# Point defects in crystals that contain aluminium: maximum atomic spin moment and maximum gap near the Fermi level

The following table holds 9 point defects in crystals that contain aluminium. For each of them the maximum atomic spin moment and maximum gap near the Fermi level were calculated with HSE06, and the program used was VASP. The crystal structures used here had been relaxed beforehand with LDA.

```
crystal,crystal structure,defect,max. spin moment of an atom (μB),max. gap near the Fermi level (eV)
GaAl3N4,P3m1,"Al vacancy (site 1 of 3), cell of 31 atoms",0.53,1.7
Al5InN6,P3m1,5.56% C,0.30,1.2
ScAl5N6,R3,"N vacancy (site 2 of 4), cell of 23 atoms",0.28,1.5
Al2AsP,R3m,"Al vacancy (next to 3 As and 1 P), cell of 51 atoms",0.27,0.9
AlSb,zinc blende,"Al vacancy, cell of 31 atoms",0.23,1.0
Al2CdTe4,I-4,"Sb-doped, cell of 35 atoms",0.22,0.9
AlBN2,–,"Ge-doped, sheet, cell of 32 atoms",0.18,2.3
Al2O3,R-3c,"Zn-doped, cell of 40 atoms",0.13,7.1
AlB3As2P2,R3m,"Al-on-As antisite (3-fold site), cell of 32 atoms",0.00,0.6
```

Of all the crystals in the table, Zn-doped Al2O3 has the largest maximum gap near the Fermi level, 7.1 eV, and the Al-on-As antisite in AlB3As2P2 the smallest, 0.6 eV. Knowing the maximum atomic spin moment of a crystal in this table tells us little about its maximum gap near the Fermi level.